The table covers 14 crystals that contain cadmium. Its columns give the band gap, density and mean nearest-neighbour distance, computed with LDA in CP2K 2026.2.

| crystal | structure | band gap (eV) | density (g/cm³) | mean nearest-neighbour distance (Å) |
|---|---|---|---|---|
| KCdHCO3 | P-6m2 | 1.2 | 3.978 | 1.6361 |
| CdSiN2 | Pna2_1 | 1.8 | 6.043 | 1.8586 |
| MnCd2O4 | I4/mmm | 0.0 | 7.429 | 1.9499 |
| CdSnO3 | C2/m | 0.5 | 6.913 | 2.0246 |
| Mg2ZnCd3Se2S4 | P3m1 | 1.3 | 4.274 | 2.4589 |
| CdS | wurtzite | 0.9 | 4.910 | 2.5118 |
| Cd3SeS2 | P3m1 | 0.5 | 5.232 | 2.5273 |
| MgCdPb2As4 | I-4 | 0.0 | 6.294 | 2.6147 |
| Cd4HgSe5 | P6_3mc | 0.0 | 6.270 | 2.6180 |
| Zn5CdTe6 | P31m | 1.2 | 5.895 | 2.6206 |
| Cd3HgTe2SeS | P3m1 | 0.0 | 6.304 | 2.6290 |
| Cd3Hg2Te4S | Cm | 0.0 | 6.721 | 2.6811 |
| CdHg2Te3 | Imm2 | 0.0 | 7.338 | 2.7978 |
| Cd2SnTeSe2 | P3m1 | 0.0 | 7.090 | 2.8659 |

Here density and band gap mostly move in opposite directions. A higher density usually comes with a smaller band gap. Compare CdSnO3 and Cd4HgSe5. CdSnO3 has the higher density, 6.913 g/cm³ against 6.270 g/cm³. But its band gap, 0.5 eV, is larger than the 0.0 eV of Cd4HgSe5. Likewise, compare CdSiN2 with CdS. With 6.043 g/cm³, CdSiN2 has the higher density, while CdS has 4.910 g/cm³. Still, the band gap of CdSiN2 is larger: 1.8 eV, whereas CdS has 0.9 eV.